# Crystals of space group Imm2: volumes per atom

The volumes per atom shown below were computed for 10 crystals of space group Imm2 using PBEsol in GPAW 26.7.0. Unlike the other columns, the mean atomic mass is fixed by the formula and needs no calculation.

```
crystal     volume per atom (Å³)  mean atomic mass (u)
Mg2GeH2O5                 12.461                  20.3
Ti2SeS                    15.437                  51.7
Al2BAs3                   19.561                  48.3
Ga2S3                     21.549                  47.1
Mg2Sn3SeS4                22.021                  61.2
Si2Ge7Sn                  23.368                  68.3
MgCd2S3                   23.872                  57.6
GaIn2As3                  26.303                  87.4
Al4GaSb5                  29.002                  78.6
Li2GeTe3                  29.613                  78.2
```

In most cases, a crystal with a higher mean atomic mass than another also has a larger volume per atom. An example of an exception is provided by Ti2SeS and Ga2S3. The mean atomic mass is higher for Ti2SeS (51.7 u) than for Ga2S3 (47.1 u), but the volume per atom is smaller for Ti2SeS, at 15.437 Å³ against 21.549 Å³. The volume per atom ranges from 12.461 Å³ for Mg2GeH2O5 to 29.613 Å³ for Li2GeTe3.